For 8 films with (11-20) faces, the mean nearest-neighbour distance and band gap given below were calculated with PBE using GPAW 26.7.0.

| crystal | crystal structure | film | mean nearest-neighbour distance (Å) | band gap (eV) |
|---|---|---|---|---|
| NaSrGe4(11-20) | – | 8 Å, Na at the surface | 2.8259 | 0.00 |
| InAs(11-20) | wurtzite | 4.4 Å | 2.6156 | 1.80 |
| CdCu2Sn(11-20) | P-6m2 | 8.4 Å | 2.5849 | 0.00 |
| AlInSbP(11-20) | P3m1 | 6.4 Å | 2.5134 | 0.34 |
| MnNiGe(11-20) | P6_3/mmc | 6.1 Å | 2.4655 | 0.00 |
| Zn2SeS(11-20) | P3m1 | 9.9 Å | 2.3469 | 2.13 |
| Al2AsP(11-20) | R3m | 4.0 Å | 2.3423 | 2.11 |
| MnB2(11-20) | P6/mmm | 7.5 Å | 1.8760 | 0.00 |

The mean nearest-neighbour distance hardly distinguishes InAs(11-20) from CdCu2Sn(11-20), at 2.6156 Å and 2.5849 Å, whereas the band gap differs clearly: 1.80 eV against 0.00 eV. Across the table, the mean nearest-neighbour distance and the band gap vary without a recognizable connection.